Data on ionisation energy, band gap and electron affinity for films that contain selenium

Listed below are 9 films that contain selenium with their ionisation energy, band gap and electron affinity, as obtained from HSE06 calculations in VASP 6.6.1. Lattice parameters and atomic positions come from an earlier relaxation with PBEsol.

| crystal | crystal structure | film | ionisation energy (eV) | band gap (eV) | electron affinity (eV) |
|---|---|---|---|---|---|
| Ge3Sn3Se4O8(001) | – | 8 Å, Se at the surface | 5.90 | 0.76 | 5.1 |
| CdHgTeSe(11-20) | – | 9 Å, Se at the surface | 5.78 | 1.42 | 4.4 |
| ZnBe3Cd2Te3Se3(10-10) | P31m | 6.1 Å | 6.15 | 2.92 | 3.2 |
| BeSe(110) | zinc blende | 3.6 Å | 6.94 | 4.41 | 2.5 |
| Pb4Se3S(110) | P4/mmm | 15.1 Å | 4.65 | 1.16 | 3.5 |
| MgCdSeS(11-20) | R3m | 6.2 Å | 6.60 | 3.23 | 3.4 |
| ZnCdTeSe(11-20) | R3m | 4.3 Å | 6.07 | 2.97 | 3.1 |
| Cd2HgTe2Se(11-20) | P3m1 | 6.7 Å | 5.69 | 1.94 | 3.8 |
| CdSe(11-20) | wurtzite | 8.6 Å | 6.41 | 2.50 | 3.9 |

Across the table, the electron affinity ranges from 2.5 eV for BeSe(110) to 5.1 eV for Ge3Sn3Se4O8(001). A larger electron affinity mostly goes with a smaller band gap in this set. An exception is CdSe(11-20): its electron affinity is larger than that of Pb4Se3S(110) (3.9 eV against 3.5 eV), but its band gap is larger (2.50 eV against 1.16 eV).